In this section we look at 10 crystals of space group Cmmm, whose maximum zone-centre phonon frequency without LO shift and mean nearest-neighbour distance were calculated with SevenNet-l3i5 in SevenNet 0.13.0 and are given in the table below.

```
crystal     max. phonon at Γ, no LO shift (cm⁻¹)  mean nearest-neighbour distance (Å)
NbPO4                                     757.56                                 1.78
Ba3HfSn2O9                                723.75                                 2.26
CoWMoB2                                   709.25                                 2.11
GaAgO2                                    612.11                                 2.00
CrCoF4                                    434.67                                 2.02
Ba3MgSi8                                  372.35                                 2.72
MgZnBr4                                   278.11                                 2.59
TiV                                       236.75                                 2.70
TiTa                                      178.39                                 2.83
TiNb                                      176.15                                 2.79
```

The maximum zone-centre phonon frequency without LO shift ranges from 176.15 cm⁻¹ for TiNb up to 757.56 cm⁻¹ for NbPO4. In most cases, a crystal with a higher maximum zone-centre phonon frequency without LO shift has a smaller mean nearest-neighbour distance, though this should be read as a tendency rather than a strict rule. The tendency does not hold for Ba3HfSn2O9 and GaAgO2. With a higher maximum zone-centre phonon frequency without LO shift (723.75 cm⁻¹ against 612.11 cm⁻¹), Ba3HfSn2O9 still has a larger mean nearest-neighbour distance (2.26 Å against 2.00 Å). The 3 crystals that contain titanium have a mean maximum zone-centre phonon frequency without LO shift of 197.10 cm⁻¹, while the remaining ones average 555.40 cm⁻¹. In the series TiV 236.75 cm⁻¹, TiNb 176.15 cm⁻¹, TiTa 178.39 cm⁻¹, only one element changes, moving down a group of the periodic table, yet the maximum zone-centre phonon frequency without LO shift neither rises nor falls all the way.